## Crystals of three elements: bulk modulus, Young's modulus and density

This table gathers the bulk modulus, Young's modulus and density of 11 crystals of three elements, all computed at the PET-MAD-S 1.6 level with UPET 0.3.1.

| crystal | bulk modulus (GPa) | Young's modulus (GPa) | density (g/cm³) |
|---|---|---|---|
| K8SbP5 (Amm2) | 20.1 | 30 | 2.225 |
| Sr3CdF8 (Pm-3m) | 80.9 | 84 | 4.752 |
| LaB5C (P4mm) | 173.0 | 277 | 4.917 |
| CaMoO3 (cubic perovskite) | 189.9 | 163 | 5.045 |
| AlCuO2 (P6_3/mmc) | 178.4 | 238 | 5.125 |
| In2CS (R3m) | 72.9 | 83 | 5.436 |
| ScAuC (P6_3mc) | 106.7 | 108 | 9.307 |
| Th3LaZn2 (Fmm2) | 55.5 | 51 | 9.818 |
| CuIrGe2 (Pnnm) | 149.2 | 183 | 10.552 |
| ZrPdPb2 (P4/nmm) | 70.8 | 65 | 11.275 |
| Ta4CN (P31m) | 253.7 | 329 | 15.339 |

The bulk modulus ranges from 20.1 GPa for K8SbP5 to 253.7 GPa for Ta4CN. As a rule, though not without exceptions, the bulk modulus rises with the Young's modulus. The tendency does not hold everywhere. For LaB5C, the Young's modulus is 277 GPa, above the 163 GPa of CaMoO3, but the bulk modulus of LaB5C, 173.0 GPa, is lower than that of CaMoO3, 189.9 GPa.